For 8 crystals that contain molybdenum, shear modulus, elastic constant C33 and elastic constant C44 were calculated with PET-OMat-S, using UPET 0.3.1. The results are collected below.

\begin{tabular}{lrrrr}
\hline
crystal & structure & shear modulus (GPa) & C33 (GPa) & C44 (GPa) \\
\hline
TaMo2CN2 & P3m1 & 188.26 & 702 & 166.1 \\
TiMoN2 & P312 & 181.93 & 657 & 212.7 \\
Co4WMo & P-6m2 & 106.80 & 351 & 92.7 \\
TiTa2Co8Mo & P3m1 & 96.06 & 336 & 73.9 \\
Ti3Al2Mo3C4 & P3m1 & 115.13 & 331 & 130.7 \\
CoRuMo4 & R-3m & 15.13 & 306 & 29.4 \\
NbAl10Mo & R-3 & 80.77 & 229 & 98.4 \\
Ti3Cu7Mo3 & R3m & 45.73 & 229 & 58.7 \\
\hline
\end{tabular}

In general, the elastic constant C44 increases with the shear modulus, though not in every case. Compare TaMo2CN2 and TiMoN2. With 188.26 GPa, the shear modulus of TaMo2CN2 is higher than the 181.93 GPa of TiMoN2, yet its elastic constant C44, 166.1 GPa, is lower than 212.7 GPa.